### Maximum gap near the Fermi level and maximum shift of a host atom for a set of point defects in crystals that contain zinc

For 13 point defects in crystals that contain zinc, the maximum gap near the Fermi level and maximum shift of a host atom below were computed with PBE using the unnamed plane-wave code.

| crystal | crystal structure | defect | max. gap near the Fermi level (eV) | max. shift of a host atom (Å) |
|---|---|---|---|---|
| Mg3Zn2O5 | R-3m | Zn vacancy, cell of 39 atoms | 2.782 | 0.1 |
| ZnRh2O4 | spinel | Rh vacancy, cell of 55 atoms | 0.404 | 0.2 |
| ZnCd3Se4 | P-43m | H interstitial, cell of 33 atoms | 0.604 | 0.7 |
| Zn4Te2SeS | Cm | O interstitial, cell of 33 atoms | 0.959 | 0.8 |
| Mg6ZnS7 | R-3m | H interstitial, cell of 43 atoms | 1.803 | 0.3 |
| Mg2Zn3O5 | R3m | Mg interstitial, cell of 31 atoms | 0.520 | 0.8 |
| MnZnS2 | Cm | Zn interstitial, cell of 33 atoms | 0.352 | 2.9 |
| MgZnO2 | P-4m2 | Mg-on-Zn antisite, cell of 64 atoms | 1.977 | 0.0 |
| InGaZnO4 | R3m | In interstitial, cell of 29 atoms | 0.466 | 1.4 |
| ZnCdO2 | P-4m2 | Cu interstitial, cell of 33 atoms | 0.286 | 1.0 |
| ZnTe | zinc blende | Te vacancy, cell of 31 atoms | 1.407 | 0.9 |
| Zn3Cd2PbSe6 | Cm | Cd vacancy (site 1 of 2), cell of 35 atoms | 1.066 | 0.6 |
| MgZn2O3 | Cm | Zn-on-Mg antisite (site 2 of 2), cell of 36 atoms | 1.334 | 0.0 |

The maximum shift of a host atom mostly falls as the maximum gap near the Fermi level rises: a larger maximum gap near the Fermi level tends to come with a smaller maximum shift of a host atom. The trend fails for the Te vacancy in ZnTe against the Rh vacancy in ZnRh2O4. With the larger maximum gap near the Fermi level (1.407 eV against 0.404 eV), the Te vacancy in ZnTe has the larger maximum shift of a host atom (0.9 Å against 0.2 Å). Mean maximum shift of a host atom: 0.2 Å for the 5 crystals that contain magnesium, 1.1 Å for the rest.